# Table of calculated volume per atom, formation energy and maximum atomic spin moment for crystals that contain ruthenium

The following table contains 11 crystals that contain ruthenium. For each, the volume per atom, formation energy and maximum atomic spin moment were computed with PBE in VASP.

```json
[
  {"crystal": "Ni2Ru (antifluorite)", "volume per atom (Å³)": 14.8, "formation energy (eV/atom)": 0.745, "max. spin moment of an atom (μB)": 1.50},
  {"crystal": "CoRu7 (Im-3m)", "volume per atom (Å³)": 13.9, "formation energy (eV/atom)": 0.570, "max. spin moment of an atom (μB)": 1.67},
  {"crystal": "MnRu11C4 (Amm2)", "volume per atom (Å³)": 11.7, "formation energy (eV/atom)": 0.284, "max. spin moment of an atom (μB)": 2.59},
  {"crystal": "GaNi2Ru (Heusler)", "volume per atom (Å³)": 12.6, "formation energy (eV/atom)": 0.000, "max. spin moment of an atom (μB)": 0.71},
  {"crystal": "NiRu4Mo3B2 (P4/mbm)", "volume per atom (Å³)": 12.5, "formation energy (eV/atom)": -0.097, "max. spin moment of an atom (μB)": 0.00},
  {"crystal": "V4Ru11Ge5 (R-3m)", "volume per atom (Å³)": 13.8, "formation energy (eV/atom)": -0.244, "max. spin moment of an atom (μB)": 0.86},
  {"crystal": "VRu3B4 (P6_3/m)", "volume per atom (Å³)": 10.0, "formation energy (eV/atom)": -0.257, "max. spin moment of an atom (μB)": 0.00},
  {"crystal": "CrRuMoB2 (Pnnm)", "volume per atom (Å³)": 10.4, "formation energy (eV/atom)": -0.360, "max. spin moment of an atom (μB)": 0.00},
  {"crystal": "Al2CoPtRu2 (P4mm)", "volume per atom (Å³)": 13.5, "formation energy (eV/atom)": -0.391, "max. spin moment of an atom (μB)": 1.37},
  {"crystal": "NiRu3Si3 (Pnma)", "volume per atom (Å³)": 12.4, "formation energy (eV/atom)": -0.547, "max. spin moment of an atom (μB)": 0.00},
  {"crystal": "NbV6Ru6B8 (P6/m)", "volume per atom (Å³)": 10.6, "formation energy (eV/atom)": -0.591, "max. spin moment of an atom (μB)": 0.00}
]
```

Dividing the table into the 4 crystals that contain boron and the remainder gives mean maximum atomic spin moments of 0.00 μB and 1.24 μB, respectively. There is a general tendency for the formation energy to be higher in crystals with a larger maximum atomic spin moment. One departure from the trend concerns Al2CoPtRu2 and NiRu4Mo3B2. With a maximum atomic spin moment of 1.37 μB, Al2CoPtRu2 lies above NiRu4Mo3B2 at 0.00 μB, but its formation energy, -0.391 eV/atom, is lower than that of NiRu4Mo3B2, -0.097 eV/atom. Another exception is found for MnRu11C4 and Ni2Ru. Although MnRu11C4 has the larger maximum atomic spin moment, at 2.59 μB against 1.50 μB, its formation energy of 0.284 eV/atom is lower than the 0.745 eV/atom obtained for Ni2Ru.